Densities of crystals that contain aluminium from calculation

Calculations with PBE in VASP supplied the densities shown here for 10 crystals that contain aluminium. Unlike the other columns, the mean atomic mass comes directly from the formula, not from calculation.

```
crystal              density (g/cm³)  mean atomic mass (u)
Al4NiPd3 (Im-3m)                7.19                  60.7
AlCu6 (Fm-3m)                   7.16                  58.3
AlIn2N3 (P6/mmm)                5.41                  49.8
AlTe2 (P4/mmm)                  5.41                  94.1
SrAl2Te3 (P6_3/mmc)             4.97                  87.4
Al3BSb2 (P-3m1)                 4.87                  55.9
Sr3Al2O (P-6m2)                 2.19                  55.5
AlP3 (ReO3 type)                1.98                  30.0
Li2AlO (P3m1)                   1.83                  14.2
AlH3 (Pnnm)                     1.31                   7.5
```

Among all entries, Al4NiPd3 shows the highest density (7.19 g/cm³) and AlH3 the lowest (1.31 g/cm³). Across the table, density mostly increases along with mean atomic mass, so a higher mean atomic mass tends to mean a higher density.

AlTe2 and Al4NiPd3 run against this tendency: AlTe2 has the higher mean atomic mass of the two (94.1 u against 60.7 u), yet its density is lower (5.41 g/cm³ against 7.19 g/cm³). The lower density of AlTe2 comes from the room its atoms take up, 28.86 Å³ per atom against 14.02 Å³ for Al4NiPd3. Density is mean atomic mass over volume per atom, and the larger volume outweighs the heavier atoms of AlTe2. Al3BSb2 and Sr3Al2O have nearly the same mean atomic mass (55.9 u and 55.5 u) but clearly different density: 4.87 g/cm³ against 2.19 g/cm³. Usually, PBE overestimates volumes slightly, so densities come out slightly low.